For 14 films with (11-20) faces that contain nitrogen, the table gives the work function and mean nearest-neighbour distance as calculated with PBEsol in VASP 6.6.1.

```
crystal,crystal structure,film,work function (eV),mean nearest-neighbour distance (Å)
B2PN(11-20),R3m,13.0 Å,4.648,1.646
GaAlN2(11-20),R-3m,5.8 Å,4.745,1.931
ZrTiN2(11-20),P-6m2,6.1 Å,3.578,2.035
ZrMoN2(11-20),P-6m2,4.5 Å,3.563,2.039
TiN(11-20),WC type,10.1 Å,3.816,2.044
HfWCN(11-20),P3m1,5.9 Å,4.149,2.071
TiNbCN(11-20),R3m,9.2 Å,3.623,2.075
NbMoN2(11-20),P-6m2,7.3 Å,4.134,2.078
TaN(11-20),WC type,4.4 Å,4.225,2.104
HfTaCN(11-20),R3m,6.3 Å,3.763,2.105
Ta3W2N5(11-20),–,"7 Å, W at the surface",4.851,2.123
HfNbCN(11-20),P3m1,7.7 Å,3.912,2.124
HfTaN2(11-20),P-6m2,9.0 Å,4.159,2.126
Zr2Hf2CN3(11-20),P-3m1,7.9 Å,3.712,2.164
```

Zr2Hf2CN3(11-20) shows the largest mean nearest-neighbour distance in the table, at 2.164 Å, while B2PN(11-20) has the smallest, at 1.646 Å. In this table, work function and mean nearest-neighbour distance show no clear relation.